### Calculated longitudinal speed of sound and shear modulus of crystals of space group R3

Listed below are the longitudinal speed of sound and shear modulus of 11 crystals of space group R3, as calculated with PBEsol using the unnamed code.

| crystal | longitudinal speed of sound (km/s) | shear modulus (GPa) |
|---|---|---|
| Sr2CaGa3Sn3H3 | 4.1 | 33.5 |
| AlGaIn2Se6 | 4.2 | 21.7 |
| Ir4SiGe3 | 4.7 | 65.4 |
| Sr2CaGa3Ge3H3 | 4.7 | 42.6 |
| TaNbAg2O6 | 5.3 | 40.6 |
| Sr2CaGa3Si3H3 | 5.4 | 45.1 |
| LuAlIn2O6 | 6.0 | 75.0 |
| MgZnGeSnO6 | 6.4 | 64.7 |
| Co3IrSi4 | 6.6 | 106.6 |
| Al3InS6 | 6.7 | 45.7 |
| Zn4Si3GeO12 | 8.5 | 133.8 |

Of the crystals listed, Zn4Si3GeO12 has the highest shear modulus (133.8 GPa) and AlGaIn2Se6 the lowest shear modulus (21.7 GPa). Where the shear modulus is higher, the longitudinal speed of sound is mostly higher too.

This trend is not followed by LuAlIn2O6 and Al3InS6. For LuAlIn2O6, the shear modulus is 75.0 GPa and the longitudinal speed of sound is 6.0 km/s, while for Al3InS6 they are 45.7 GPa and 6.7 km/s. Thus the shear modulus of LuAlIn2O6 is higher, but its longitudinal speed of sound is lower. Along the series Sr2CaGa3Si3H3 45.1 GPa, Sr2CaGa3Ge3H3 42.6 GPa, Sr2CaGa3Sn3H3 33.5 GPa, in which one element is replaced by the one below it in the same group, the shear modulus decreases at each step. Whether every one of these crystals can be synthesised cannot be determined from such calculations, and some are known only as hypothetical structures.